Calculated minimum direct gap, effective electron mass and effective hole mass for crystals that contain oxygen

We used CP2K with LDA to calculate the minimum direct gap, effective electron mass and effective hole mass of 16 crystals that contain oxygen, and the table summarizes what came out. Each structure was first relaxed with PBE, and these calculations started from the result. The column of mean atomic masses is derived from the formulas, not from the calculations.

| crystal | structure | minimum direct gap (eV) | electron mass (mₑ) | mean atomic mass (u) | hole mass (mₑ) |
|---|---|---|---|---|---|
| AlGaO3 | Cm | 2.9 | 0.30 | 28.9 | 3.64 |
| ZrO2 | Pbcn | 4.1 | 1.37 | 41.1 | 2.41 |
| La2MgO4 | I4/mmm | 2.5 | 0.48 | 52.3 | 1.91 |
| LaY3B4O12 | R32 | 4.5 | 0.53 | 32.0 | 1.85 |
| GeSnO4 | P2_1/c | 0.5 | 0.15 | 42.6 | 1.63 |
| MgSnBi2O6 | Cm | 2.8 | 0.69 | 65.7 | 1.61 |
| LaGaO3 | R-3c | 3.3 | 0.47 | 51.3 | 1.36 |
| Ca2ZnCdO4 | Pm | 1.5 | 0.32 | 40.2 | 1.32 |
| PbTiO3 | I4/m | 2.3 | 1.07 | 60.6 | 1.29 |
| Mg3Zn2O5 | R-3m | 2.1 | 0.29 | 28.4 | 1.16 |
| LaZnTlMoO6 | F-43m | 1.9 | 1.06 | 60.1 | 1.09 |
| CaLaTlMoO6 | F-43m | 2.0 | 0.65 | 57.5 | 1.04 |
| MgZn4O5 | I-4m2 | 0.9 | 0.17 | 36.6 | 0.52 |
| ScPb2AsO6 | Fm-3m | 2.3 | 0.53 | 63.0 | 0.51 |
| MgZn2CdO4 | P3m1 | 0.3 | 0.11 | 41.4 | 0.38 |
| ZnO | P6_3mc | 0.6 | 0.11 | 40.7 | 0.32 |

On the whole, crystals with a larger minimum direct gap also tend to have a larger effective hole mass, although the trend is not without exceptions. ScPb2AsO6 and GeSnO4 run against this tendency. Although the minimum direct gap of ScPb2AsO6 is larger, 2.3 eV as against 0.5 eV, its effective hole mass (0.51 mₑ) is smaller than that of GeSnO4 (1.63 mₑ). The 6 crystals that contain zinc have a mean effective hole mass of 0.80 mₑ, compared with 1.73 mₑ for the others.